**Results for crystals of space group P-62m: mean nearest-neighbour distance, elastic constant C12 and elastic constant C44**

This table collects 14 crystals of space group P-62m. Their mean nearest-neighbour distance, elastic constant C12 and elastic constant C44 were calculated with MACE 0.3.16 at the MACE-MPA-0 level.

| crystal | mean nearest-neighbour distance (Å) | C12 (GPa) | C44 (GPa) |
|---|---|---|---|
| BaLiP | 3.0073 | 37.9 | 27.76 |
| Zr3Al3Cu2Pd | 2.6449 | 65.7 | 71.19 |
| Ti3Ir3Si2Ge | 2.5084 | 131.6 | 96.47 |
| Fe6Ge2C | 2.2515 | 132.8 | 96.95 |
| Ni6SiGe2 | 2.3691 | 146.4 | 91.76 |
| LiAg2 | 2.7349 | 29.0 | 17.77 |
| MnCoP | 2.2531 | 60.5 | 113.10 |
| MnPdSi | 2.4909 | 88.2 | 86.01 |
| ScPdSi | 2.6256 | 68.1 | 87.06 |
| ThZnIr | 2.8027 | 80.2 | 44.34 |
| Zr3Al3NiCu2 | 2.5860 | 75.3 | 80.72 |
| Zr6InCoSb | 2.8208 | 77.5 | 62.85 |
| Cu2Si | 2.4976 | 116.8 | 21.32 |
| Al2Pd | 2.6113 | 121.7 | 40.36 |

Looking at elastic constant C44 and mean nearest-neighbour distance side by side, most crystals with a higher elastic constant C44 show a smaller mean nearest-neighbour distance. An example that goes the other way: the elastic constant C44 of Zr3Al3Cu2Pd (71.19 GPa) is higher than that of Cu2Si (21.32 GPa), and still Zr3Al3Cu2Pd has a larger mean nearest-neighbour distance, 2.6449 Å compared with 2.4976 Å. Of all entries, Fe6Ge2C has the smallest mean nearest-neighbour distance and BaLiP the largest, at 2.2515 Å and 3.0073 Å respectively.